# Results for crystals that contain sodium: effective electron mass, effective hole mass, mean nearest-neighbour distance and band gap

For 9 crystals that contain sodium, the effective electron mass, effective hole mass, mean nearest-neighbour distance and band gap were calculated with SCAN in GPAW. The results follow.

```
crystal     structure  electron mass (mₑ)  hole mass (mₑ)  mean nearest-neighbour distance (Å)  band gap (eV)
NaCoO2           R-3m               1.190             3.7                                2.030           2.26
Cs2NaBiBr6      Fm-3m               0.448             1.9                                3.083           3.28
NaSbN2           R-3m               0.211             1.8                                2.240           2.14
NaBr        rock salt               0.328             1.0                                2.964           4.99
NaGaS2          I-42d               0.306             0.7                                2.409           3.19
Na3P         P6_3/mmc               0.138             0.4                                2.868           0.98
NaTaN2           R-3m               0.613             0.4                                2.199           1.60
NaNbN2           R-3m               0.633             0.4                                2.200           1.38
Na3Sb           Fm-3m               0.095             0.3                                3.223           1.02
```

Na3Sb shows the largest mean nearest-neighbour distance of the set, 3.223 Å, and NaCoO2 the smallest, 2.030 Å. Crystals with a larger effective electron mass tend to have a smaller mean nearest-neighbour distance. The trend does not hold for Cs2NaBiBr6 against NaSbN2. Although Cs2NaBiBr6 has a larger effective electron mass, 0.448 mₑ compared with 0.211 mₑ, its mean nearest-neighbour distance of 3.083 Å is larger than the 2.240 Å of NaSbN2.